The table below lists the density and volume per atom of 8 crystals of space group Pmm2, all calculated with HSE06 in the unnamed plane-wave code.

```
crystal      density (g/cm³)  volume per atom (Å³)
Ga2In2Sb3As            5.545                  30.3
TaMoC2                11.621                  10.7
HfTi2VN4               8.169                   9.7
AlGa3Bi3As             6.590                  29.5
Nb2SeS                 7.492                  16.4
Ga2In2AsP3             4.726                  23.6
TiTa2NbN4             11.139                  10.4
WMoN2                 12.822                  10.0
```

In general, a larger volume per atom goes along with a lower density in this set. This is not without exceptions. TaMoC2, whose volume per atom of 10.7 Å³ is larger than that of HfTi2VN4 (9.7 Å³), has a density of 11.621 g/cm³, which is higher than the 8.169 g/cm³ of HfTi2VN4. Because density is mean atomic mass divided by volume per atom, the larger volume per atom of TaMoC2 is more than offset by its heavier atoms, which average 75.23 u against 47.65 u for HfTi2VN4, making TaMoC2 the denser of the two. Among the 3 crystals that contain gallium, the density averages 5.620 g/cm³, whereas the others give a mean of 10.249 g/cm³.